# Formation energy and mean nearest-neighbour distance for a set of crystals of three elements

For each of 16 crystals of three elements the table gives formation energy and mean nearest-neighbour distance from LDA calculations run in the unnamed plane-wave code.

\begin{tabular}{lrrr}
\hline
crystal & structure & formation energy (eV/atom) & mean nearest-neighbour distance (Å) \\
\hline
Co3Ni2Si10 & C2/m & -0.598 & 2.275 \\
Mg4Bi2Se & P4/mmm & -0.263 & 2.845 \\
NiRuGe2 & Pmc2\_1 & -0.341 & 2.362 \\
TaNbO5 & Pmc2\_1 & -2.930 & 1.845 \\
Ba2Br2O & Ibam & -2.760 & 2.774 \\
CoPdTe4 & P2/m & -0.322 & 2.532 \\
Co3IrSi8 & Cmmm & -0.588 & 2.289 \\
NbVO4 & Cmmm & -2.807 & 1.944 \\
ScGaO3 & R-3 & -3.012 & 1.947 \\
WSiGe & Cmme & -0.217 & 2.595 \\
PdIr3Si8 & Cmmm & -0.520 & 2.440 \\
Cr3Fe3Ir2 & P-6m2 & -0.153 & 2.434 \\
ScPO4 & I-4 & -3.089 & 1.594 \\
Mn2CoRu & Pmmm & 0.279 & 2.430 \\
Al5As2P3 & R3m & -0.546 & 2.369 \\
Zr3Nb3C4 & P3m1 & -0.567 & 2.192 \\
\hline
\end{tabular}

- Of all entries, Mn2CoRu reaches the highest formation energy, 0.279 eV/atom, while ScPO4 has the lowest formation energy, -3.089 eV/atom.
- Sorting by formation energy roughly sorts by mean nearest-neighbour distance as well, with larger mean nearest-neighbour distances mostly among crystals of higher formation energy.
- The tendency fails for NiRuGe2 compared with Ba2Br2O. Its formation energy is higher (-0.341 eV/atom against -2.760 eV/atom), but its mean nearest-neighbour distance is smaller (2.362 Å against 2.774 Å).
- For Ba2Br2O, the formation energy is -2.760 eV/atom and the mean nearest-neighbour distance is 2.774 Å. For NbVO4, they are -2.807 eV/atom and 1.944 Å. The formation energies nearly agree, while the mean nearest-neighbour distances do not.
- Averaged over the 5 crystals that contain oxygen, the formation energy is -2.920 eV/atom, against -0.349 eV/atom for the rest.